## Calculated lattice thermal conductivity at 300 K, bulk modulus, longitudinal speed of sound and maximum zone-centre phonon frequency without LO shift of crystals of space group P3m1

Listed below are 8 crystals of space group P3m1. For each, the lattice thermal conductivity at 300 K, bulk modulus, longitudinal speed of sound and maximum zone-centre phonon frequency without LO shift were calculated with PBEsol, using the unnamed code.

| crystal | lattice thermal conductivity at 300 K (W/(m K)) | bulk modulus (GPa) | longitudinal speed of sound (km/s) | max. phonon at Γ, no LO shift (cm⁻¹) |
|---|---|---|---|---|
| B3SbAsP | 161.81 | 132.2 | 7.5 | 755 |
| Zn3TeS2 | 10.09 | 65.1 | 4.6 | 328 |
| Ga5InAs6 | 16.10 | 64.3 | 4.6 | 269 |
| Mg3Zn3Se2S4 | 9.94 | 62.5 | 5.1 | 396 |
| MgZn3Te2Se2 | 6.27 | 50.7 | 3.9 | 321 |
| Al2GaInSb4 | 11.72 | 49.6 | 4.1 | 316 |
| Hg6Te3Se2S | 0.46 | 46.0 | 2.8 | 235 |
| MgHgTe2 | 2.01 | 38.5 | 3.0 | 242 |

The highest maximum zone-centre phonon frequency without LO shift in the table belongs to B3SbAsP, at 755 cm⁻¹. The lowest belongs to Hg6Te3Se2S, at 235 cm⁻¹. The longitudinal speed of sound mostly rises with the maximum zone-centre phonon frequency without LO shift. Crystals with a higher maximum zone-centre phonon frequency without LO shift usually show a higher longitudinal speed of sound.

MgZn3Te2Se2 and Ga5InAs6 form an exception. The maximum zone-centre phonon frequency without LO shift of MgZn3Te2Se2 is 321 cm⁻¹, against 269 cm⁻¹ for Ga5InAs6. The longitudinal speed of sound of MgZn3Te2Se2 is 3.9 km/s, which is lower than the 4.6 km/s of Ga5InAs6. A mean maximum zone-centre phonon frequency without LO shift of 282 cm⁻¹ holds for the 4 crystals that contain tellurium. The remaining crystals give a mean of 434 cm⁻¹.